Minimum direct gap, elastic constant C13, elastic constant C12 and lattice parameter a in a set of crystals of space group P3m1 that contain carbon

Calculations with PBE in the unnamed plane-wave code provide the minimum direct gap, elastic constant C13, elastic constant C12 and lattice parameter a of 8 crystals of space group P3m1 that contain carbon, which are given in the table below.

```
crystal,minimum direct gap (eV),C13 (GPa),C12 (GPa),a (Å)
Si5SnC6,2.546,55,95.4,3.177
SiC7,3.325,69,91.0,2.668
Si4GeC5,2.851,50,95.6,3.126
TiSi5C6,1.488,69,103.0,3.124
Si5GeC6,3.111,52,101.9,3.122
Si4SnC5,2.216,55,91.4,3.193
SiPbC2,0.616,47,71.7,3.407
Si3PbC4,0.987,51,84.3,3.245
```

- Of the crystals listed, SiC7 has the largest minimum direct gap, 3.325 eV, and SiPbC2 the smallest, 0.616 eV.
- In general, a larger lattice parameter a goes together with a smaller minimum direct gap.
- Compare Si5SnC6 with TiSi5C6. The lattice parameter a is larger for Si5SnC6 (3.177 Å, against 3.124 Å), while the minimum direct gap of Si5SnC6 is larger (2.546 eV, against 1.488 eV).
- Although the lattice parameter a is almost equal for TiSi5C6 (3.124 Å) and Si5GeC6 (3.122 Å), the minimum direct gap differs markedly, at 1.488 eV against 3.111 eV.